### Computed effective electron masses of crystals that contain aluminium

What you see in the table are the effective electron masses of 11 crystals that contain aluminium, calculated with r2SCAN using the unnamed plane-wave code. One thing to keep in mind is that the structures were relaxed with PBEsol before these calculations were done. The mean atomic mass is not a calculated result. It follows directly from the formula.

| crystal | structure | electron mass (mₑ) | mean atomic mass (u) |
|---|---|---|---|
| AlGa2BP4 | P3m1 | 0.23 | 37.6 |
| LaYAl2O6 | I-42m | 0.64 | 37.8 |
| Al2GaInO6 | Cm | 0.32 | 33.5 |
| AlIn2SbP2 | Imm2 | 0.11 | 73.4 |
| AlGa2In2As5 | R3m | 0.05 | 77.1 |
| Y4AlGaIn4N10 | Pm | 0.21 | 52.6 |
| AlGaIn2As3P | Cm | 0.07 | 72.8 |
| Al2O3 | R-3 | 0.40 | 20.4 |
| Al4SnO8 | C2/m | 0.43 | 27.3 |
| AlGaIn2O6 | Cm | 0.25 | 42.2 |
| AlIn2Cu3O6 | C2/m | 0.53 | 45.3 |

The effective electron mass and the mean atomic mass mostly pull in opposite directions here. Where the effective electron mass is larger, the mean atomic mass is usually lower. One pair that breaks the pattern is LaYAl2O6 and Al2O3. The effective electron mass of LaYAl2O6 is 0.64 mₑ and that of Al2O3 is 0.40 mₑ, yet the mean atomic mass of LaYAl2O6, 37.8 u, is higher than the 20.4 u of Al2O3. The 6 crystals that contain oxygen have a mean effective electron mass of 0.43 mₑ. For the rest, the mean is 0.13 mₑ.